Calculated distance to the site's neighbours, maximum atomic spin moment and change in volume per atom of point defects in crystals that contain silicon

The table lists the distance to the site's neighbours, maximum atomic spin moment and change in volume per atom of 12 point defects in crystals that contain silicon, calculated with PBEsol in VASP.

| crystal | crystal structure | defect | mean distance to neighbours (Å) | max. spin moment of an atom (μB) | change in volume (%) |
|---|---|---|---|---|---|
| Zn2SiSnO6 | P2_1/c | Ga-doped, cell of 40 atoms | 1.96 | 0.071 | 2.15 |
| MnAg2SiO4 | P-3m1 | 25% Pb, +3% biaxial strain in the (0001) plane | 2.96 | 2.628 | 2.00 |
| FeSi | P2_13 | As-doped, cell of 32 atoms | 2.57 | 0.091 | 0.85 |
| SiGeSn2O8 | Immm | P-doped, cell of 24 atoms | 2.32 | 0.362 | 9.97 |
| Mn2SiS4 | Pnma | Al-doped, cell of 28 atoms | 2.44 | 4.245 | -1.97 |
| Fe2Co6NiSi3 | P-3m1 | 16.7% Ge | 2.58 | 2.742 | 0.87 |
| Fe3Si | Fm-3m | As-doped, cell of 32 atoms | 2.41 | 2.486 | 0.63 |
| MgSiN2 | R3m | 12.5% C | 1.72 | 0.346 | 1.53 |
| Si5GeN8 | Pm | 12.5% C | 1.82 | 0.341 | 2.61 |
| Si3Sn3N8 | P-6 | C-doped, cell of 28 atoms | 1.83 | 0.364 | 1.64 |
| Si5SnN8 | Pm | 4.17% O | 1.70 | 0.242 | 1.21 |
| SiO2 | P4_12_12 | B-doped, cell of 24 atoms | 1.46 | 0.190 | -6.31 |

The change in volume per atom ranges from -6.31 % for B-doped SiO2 to 9.97 % for P-doped SiGeSn2O8. No correlation between maximum atomic spin moment and change in volume per atom can be identified from these values. Crystals that contain tin (4 in total) show a mean change in volume per atom of 3.74 %, compared with 0.03 % for the others. Maximum atomic spin moment is almost the same for P-doped SiGeSn2O8 and C-doped Si3Sn3N8 (0.362 μB, 0.364 μB), whereas their change in volume per atom values are 9.97 % and 1.64 %.